Each of the 13 point defects in crystals that contain oxygen below appears with its gap between filled and empty levels and maximum atomic spin moment. The values come from calculations with PBE0@PBE in GPAW. The crystal structures rest on a relaxation with r2SCAN, carried out before the present calculations.

| crystal | crystal structure | defect | gap between filled and empty levels (eV) | max. spin moment of an atom (μB) |
|---|---|---|---|---|
| Cs2Al2As2O7 | Imm2 | N-doped, cell of 26 atoms | 3.303 | 0.279 |
| ZrHf3O8 | P-42m | Hf vacancy (site 2 of 2), cell of 23 atoms | 2.599 | 0.435 |
| Ga2O3 | C2/m | N-doped, cell of 30 atoms | 3.942 | 0.300 |
| Si2N2O | Cmc2_1 | Sb-doped, cell of 30 atoms | 2.320 | 0.199 |
| Ta3NbN4O4 | Cm | 12.5% C | 1.309 | 0.165 |
| SrBi2O6 | P-31m | Bi vacancy, cell of 26 atoms | 2.462 | 0.324 |
| Cs3TaO8 | I-42m | F-doped, cell of 24 atoms | 3.381 | 0.297 |
| Ta2O5 | C2/m | 5% N | 2.598 | 0.263 |
| Mg7ZnO8 | Cmmm | 7.14% Au | 2.765 | 0.494 |
| SiGeO4 | C222_1 | N-doped, cell of 24 atoms | 3.764 | 0.295 |
| K3NbO8 | I-42m | N-doped, cell of 24 atoms | 3.984 | 0.247 |
| Mg2SiO4 | P-3m1 | F-doped, cell of 42 atoms | 2.751 | 0.299 |
| SnSiO4 | Cmmm | 6.25% N | 4.027 | 0.310 |

Ta3NbN4O4 with 12.5% C has the smallest gap between filled and empty levels of the set and SnSiO4 with 6.25% N the largest, with 1.309 eV and 4.027 eV. Knowing the maximum atomic spin moment of a crystal here tells little about its gap between filled and empty levels.